**Calculated densities of states near the Fermi level for a set of crystals of space group Fm-3m**

Calculations with VASP 6.6.1 at the r2SCAN level supply the densities of states near the Fermi level of the 9 crystals of space group Fm-3m assembled in the table. The crystal structures used here had previously been relaxed with PBEsol. Unlike the other entries, the mean atomic mass is taken from the formula rather than from the calculations.

| crystal | DOS within 0.2 eV of the Fermi level (states/eV per atom) | mean atomic mass (u) |
|---|---|---|
| MnFePt6 | 0.7 | 160.2 |
| MnFePd6 | 0.6 | 93.7 |
| La2AlFeSe6 | 0.5 | 83.4 |
| Ni3Pd | 1.0 | 70.6 |
| Fe3Pd | 0.6 | 68.5 |
| ScInAu2F6 | 0.3 | 66.8 |
| Rb2WCl6 | 1.2 | 63.1 |
| CoNi7 | 1.0 | 58.7 |
| MnFeNi6 | 0.5 | 57.9 |

No consistent connection between the density of states near the Fermi level and the mean atomic mass emerges from these data. The density of states near the Fermi level spans the range from 0.3 states/eV per atom for ScInAu2F6 to 1.2 states/eV per atom for Rb2WCl6.